Each row of the table is one of 11 point defects in crystals that contain hafnium, and the columns give the outward shift of the neighbours and gap between filled and empty levels. All values come from calculations with PBE, run in VASP 6.6.1.

| crystal | crystal structure | defect | mean outward shift of neighbours (Å) | gap between filled and empty levels (eV) |
|---|---|---|---|---|
| HfSi3O8 | P2 | O vacancy (site 2 of 4), cell of 23 atoms | −0.152 | 2.98 |
| HfSnO4 | F-43m | Hf vacancy, cell of 23 atoms | −0.130 | 0.00 |
| HfVO4 | Pmn2_1 | V-on-Hf antisite, cell of 24 atoms | −0.084 | 0.00 |
| Hf3TiSe8 | – | Ti-on-Hf antisite, sheet, cell of 36 atoms | −0.080 | 0.16 |
| HfPdSi | Pnma | Pd vacancy, cell of 23 atoms | −0.035 | 0.00 |
| SrHfSb2Te2 | P4mm | Hf-on-Sb antisite, cell of 24 atoms | 0.043 | 0.00 |
| HfTi3O8 | P-4m2 | Hf-on-Ti antisite (site 2 of 2), cell of 48 atoms | 0.081 | 2.18 |
| KLiHfN2 | P-4m2 | Li vacancy, cell of 29 atoms | 0.105 | 0.00 |
| Zr3HfO8 | P-42m | Zr vacancy (site 1 of 2), cell of 23 atoms | 0.105 | 0.13 |
| HfWO5 | Pmma | W vacancy, cell of 27 atoms | 0.145 | 0.00 |
| HfTeSe | – | Hf vacancy, sheet, cell of 35 atoms | 0.231 | 0.03 |

There is no clear connection between the gap between filled and empty levels and the outward shift of the neighbours among these crystals. The outward shift of the neighbours ranges from −0.152 Å for the O vacancy in HfSi3O8 to 0.231 Å for the Hf vacancy in HfTeSe.